Crystals of two elements: density and mean nearest-neighbour distance

What follows is a table of 7 crystals of two elements. The density and mean nearest-neighbour distance in it were calculated at the PBE level with GPAW. Unlike the other columns, the mean atomic mass is simply worked out from the formula.

| crystal | structure | mean atomic mass (u) | density (g/cm³) | mean nearest-neighbour distance (Å) |
|---|---|---|---|---|
| Fe4As | P-43m | 59.7 | 6.43 | 2.24 |
| V2Ga5 | P4/mbm | 64.4 | 6.85 | 2.67 |
| In3Cd | P6_3/mmc | 114.2 | 7.20 | 3.32 |
| Ag2Te | antifluorite | 114.4 | 7.48 | 2.91 |
| TaSn | WC type | 149.8 | 8.58 | 2.80 |
| SnBi | R-3m | 163.8 | 9.04 | 3.47 |
| Ni2W | I4/mmm | 100.4 | 13.34 | 2.53 |

As a rough rule, crystals with a higher mean atomic mass here also tend to have a larger mean nearest-neighbour distance, though not in every case. TaSn and In3Cd go against the trend. The mean atomic mass is higher for TaSn (149.8 u versus 114.2 u), but the mean nearest-neighbour distance of TaSn (2.80 Å) is smaller than that of In3Cd (3.32 Å).